### Band gap, electron affinity and ionisation energy in films that contain tellurium

This table gives calculated values of the band gap, electron affinity and ionisation energy for 7 films that contain tellurium. The calculations were carried out with HSEsol in VASP 6.6.1. Before these calculations, the structures had been relaxed with PBEsol.

```
crystal          crystal structure    film  band gap (eV)  electron affinity (eV)  ionisation energy (eV)
Cd3TeSe2(11-20)               P3m1   6.6 Å          2.252                    3.82                   6.074
Zn2TeSe(11-20)                P3m1   4.1 Å          3.628                    2.79                   6.413
SnTe(001)                rock salt  12.6 Å          0.582                    3.61                   4.197
Bi4Te3(11-20)                 R-3m   8.9 Å          0.305                    4.06                   4.367
Hg2TeSe(110)                Pmc2_1  11.6 Å          0.917                    4.66                   5.579
BaTe(110)                rock salt  19.7 Å          1.859                    2.62                   4.476
SrTe(110)                rock salt   9.4 Å          2.403                    2.38                   4.781
```

In general, the band gap is larger where the ionisation energy is higher, with some exceptions. Not every pair follows this rule. With 6.074 eV against 4.781 eV, Cd3TeSe2(11-20) has a higher ionisation energy than SrTe(110), but its band gap is smaller: 2.252 eV compared with 2.403 eV. Among the crystals in the table, Zn2TeSe(11-20) has the highest ionisation energy, at 6.413 eV, and SnTe(001) the lowest, at 4.197 eV. The 3 crystals that contain selenium have a mean ionisation energy of 6.022 eV, compared with 4.455 eV for the others.